# Calculated outward shift of the neighbours, defect formation energy and maximum shift of a host atom for a set of oxygen vacancies

For 10 oxygen vacancies, the outward shift of the neighbours, defect formation energy and maximum shift of a host atom listed in the table are results of calculations carried out with CP2K at the PBEsol level.

```
crystal,crystal structure,defect,mean outward shift of neighbours (Å),defect formation energy (eV),max. shift of a host atom (Å)
Si3GeO8,P1,"O vacancy (site 2 of 8), cell of 23 atoms",-0.188,3.93,0.462
TiIrO4,Cmmm,"O vacancy (next to 1 Ir and 2 Ti), cell of 23 atoms",-0.054,3.91,0.490
LiBO2,P2_1/c,"O vacancy (3-fold site), cell of 31 atoms",-0.304,5.96,0.633
SrW2O6,C2/m,"O vacancy (site 1 of 2), cell of 26 atoms",-0.034,5.68,0.176
PdN2O6,–,"O vacancy (site 1 of 3), sheet, cell of 35 atoms",0.018,0.85,0.161
RuO2,P4_2/mnm,"O vacancy, cell of 23 atoms",-0.024,3.87,0.041
IrO2,P4_2/mnm,"O vacancy, cell of 23 atoms",-0.136,3.75,0.214
SrO,rock salt,"O vacancy, cell of 31 atoms",0.066,0.90,0.066
Ta2O5,Cmmm,"O vacancy (site 1 of 3), −1% biaxial strain in the (001) plane, cell of 27 atoms",0.049,1.89,0.233
Sc2GaInO6,P-3m1,"O vacancy (next to 3 Ga and 1 Sc), cell of 29 atoms",0.291,3.83,0.853
```

Taken together, the entries show the defect formation energy falling as the outward shift of the neighbours grows in most cases, so that a larger outward shift of the neighbours mostly goes with a lower defect formation energy. One pair that goes against it is the O vacancy in Sc2GaInO6 and the O vacancy in PdN2O6. Although the O vacancy in Sc2GaInO6 has the larger outward shift of the neighbours, 0.291 Å compared with 0.018 Å, its defect formation energy of 3.83 eV is higher than the 0.85 eV of the O vacancy in PdN2O6. Another case runs against the tendency. Although the outward shift of the neighbours of the O vacancy in SrW2O6 (−0.034 Å) is larger than that of the O vacancy in IrO2 (−0.136 Å), its defect formation energy, at 5.68 eV, is higher than the 3.75 eV found for the O vacancy in IrO2. The defect energies are for neutral defects, with atoms exchanged with the pure elements.